### Crystals of space group Pm: calculated formation energies

We calculate the formation energies of 15 crystals of space group Pm with PBEsol, using VASP 6.6.1, and collect the results in the table below. The column with the mean atomic mass follows from the formula and does not depend on the calculations.

```
crystal        mean atomic mass (u)  formation energy (eV/atom)
NiPdRu2Si4                     59.9                       -0.64
Sc3GaIn2As2N8                  43.5                       -0.50
Ga4Te3Se3                      89.9                       -0.33
CoNi2PdSi2Ge2                  60.5                       -0.49
AlIn2PN2                       52.6                       -0.23
Co9CuAg2                       67.5                        0.20
Zn3CoO4                        39.9                       -1.25
Cu4BiAs3S4                     68.0                       -0.16
Al5InAs6                       58.3                       -0.39
ZrHf2SiO8                      50.4                       -3.25
GePb2C                        124.8                        0.60
Ti5NiSiPbB                     60.5                       -0.43
Zr2SiN4                        38.1                       -1.24
GaIn3N4                        58.8                       -0.14
AlAgSe2                        73.2                       -0.22
```

Sort the table by mean atomic mass, and the formation energy mostly increases along with it. Ga4Te3Se3 does not fit this tendency: its mean atomic mass is higher than that of GaIn3N4 (89.9 u against 58.8 u), yet its formation energy is lower, -0.33 eV/atom against -0.14 eV/atom.